Below you will find 10 crystals that contain germanium, together with their Fermi velocity and density of states near the Fermi level. These numbers were calculated using FLEUR MaX-R8.1 and PBE. These calculations start from crystal structures that had been relaxed with another method, namely PBEsol. Only the mean atomic mass column was not calculated in this way: it is taken from the formula.

| crystal | structure | mean Fermi velocity (×10⁵ m/s) | DOS within 0.2 eV of the Fermi level (states/eV per atom) | mean atomic mass (u) |
|---|---|---|---|---|
| LiAg2Ge | Heusler | 10.5 | 0.24 | 74 |
| TiGe | I-4m2 | 3.6 | 0.37 | 60 |
| Ni2RuGe | Heusler | 1.7 | 1.23 | 73 |
| V2GePb | Pmmm | 3.4 | 0.90 | 95 |
| GePb2 | fluorite | 7.9 | 0.29 | 162 |
| BaGe | Cmcm | 3.5 | 0.31 | 105 |
| Ru3Ge | Cu3Au type | 2.5 | 1.75 | 94 |
| TiGe2 | Immm | 5.6 | 0.55 | 64 |
| V2SiGe | Pmmm | 4.1 | 0.70 | 51 |
| TiNbGe | P3m1 | 3.0 | 0.77 | 71 |

The Fermi velocity ranges from 1.7 ×10⁵ m/s for Ni2RuGe up to 10.5 ×10⁵ m/s for LiAg2Ge. As a rule, crystals with a higher Fermi velocity have a lower density of states near the Fermi level, though there are exceptions. Not every pair follows this. The density of states near the Fermi level of TiGe2 (0.55 states/eV per atom) is higher than that of BaGe (0.31 states/eV per atom), even though TiGe2 has a higher Fermi velocity, 5.6 ×10⁵ m/s against 3.5 ×10⁵ m/s.